## Computed values of shear modulus and density for crystals of two elements

This table holds calculated shear modulus and density for 16 crystals of two elements. I ran the calculations in VASP 6.6.1 at the rev-vdW-DF2 level. I did not calculate the mean atomic mass. It follows directly from the formula of each crystal.

| crystal | shear modulus (GPa) | density (g/cm³) | mean atomic mass (u) |
|---|---|---|---|
| HfTe2 (P6_3/mmc) | 15.08 | 7.92 | 144.6 |
| PbSe (P6_3mc) | 11.79 | 7.43 | 143.1 |
| TlI (Cmcm) | 7.39 | 7.06 | 165.6 |
| NiO (I4/mmm) | 56.09 | 6.96 | 37.3 |
| Sb2Te3 (R-3m) | 21.55 | 6.37 | 125.3 |
| CdSe (P6_3/mmc) | 12.56 | 5.73 | 95.7 |
| ZnTe (zinc blende) | 22.12 | 5.55 | 96.5 |
| Ge2O3 (Cmcm) | 50.40 | 5.47 | 38.7 |
| GeSe (R3m) | 28.89 | 5.45 | 75.8 |
| MoS2 (P6_3/mmc) | 40.54 | 4.97 | 53.4 |
| AsP (R3m) | 45.07 | 4.56 | 52.9 |
| ZnS (P6_222) | 39.73 | 4.52 | 48.7 |
| AsP (Cmc2_1) | 21.19 | 4.19 | 52.9 |
| AlSe (R3m) | 18.23 | 3.51 | 53.0 |
| BP (R3m) | 47.70 | 2.18 | 20.9 |
| SiH (P-3m1) | 19.65 | 1.50 | 14.5 |

Where the mean atomic mass is higher, the shear modulus tends to be lower. The tendency does not hold for MoS2 and SiH. The mean atomic mass of MoS2 is higher (53.4 u against 14.5 u), but its shear modulus (40.54 GPa) is higher than that of SiH (19.65 GPa).